Calculated values of the band gap and elastic constant C11 for 12 crystals that contain oxygen are summarized below. The calculations used PBEsol as implemented in the unnamed code.

```
crystal           structure  band gap (eV)  C11 (GPa)
TaAgO3     cubic perovskite           1.62      453.6
CeO2               fluorite           1.98      358.6
BaTiO3     cubic perovskite           1.82      319.3
SnO2               P4_2/nmc           0.93      271.3
InPO4              I4_1/amd           3.11      231.6
Cd2BiSbO6                R3           1.66      216.1
ZnO                wurtzite           0.70      201.9
MgZn2O3                P3m1           1.16      199.8
InAgO2                 R-3m           0.26      171.4
Sc3O                 P6_322           0.00      157.3
CdO                wurtzite           0.00      137.5
Ba3InO                Pm-3m           0.00       57.1
```

In general, the band gap is larger where the elastic constant C11 is higher, with some exceptions. Compared with InPO4, TaAgO3 has a higher elastic constant C11 (453.6 GPa versus 231.6 GPa) but a band gap that is smaller (1.62 eV versus 3.11 eV), contrary to the general tendency.